The table lists the change in volume per atom and substitution energy of 11 lithium-doped crystals, calculated with PBEsol in VASP 6.6.1.

| crystal | crystal structure | defect | change in volume (%) | substitution energy (eV) |
|---|---|---|---|---|
| Cu2ZnSnS4 | I-4 | Li-doped, cell of 32 atoms | -0.1 | -0.54 |
| Mg3Te2Se | Imm2 | Li-doped, cell of 30 atoms | -1.0 | 1.20 |
| CuPd | CsCl type | Li-doped, cell of 32 atoms | -0.1 | -0.63 |
| NaLaO2 | R-3m | Li-doped, cell of 28 atoms | -1.0 | -0.09 |
| Pt | fcc | Li-doped, cell of 27 atoms | -1.0 | -1.67 |
| NaF | rock salt | Li-doped, cell of 32 atoms | -2.0 | -0.18 |
| BaPd2 | cubic Laves | Li-doped, cell of 24 atoms | 0.3 | 0.81 |
| NaI | rock salt | Li-doped, cell of 32 atoms | -1.3 | 0.17 |
| GaCo3 | P6_3/mmc | Li-doped, cell of 24 atoms | -0.7 | 1.36 |
| AgCl | rock salt | Li-doped, cell of 32 atoms | -0.8 | -2.79 |
| AlCu | WC type | Li-doped, cell of 36 atoms | 0.4 | -0.06 |

Li-doped AlCu has the largest change in volume per atom in the table, and Li-doped NaF has the smallest change in volume per atom. Ordering the crystals by change in volume per atom does not produce a recognizable trend in the substitution energy.

Each defect is neutral, and its energy refers to exchange of atoms with the pure elements.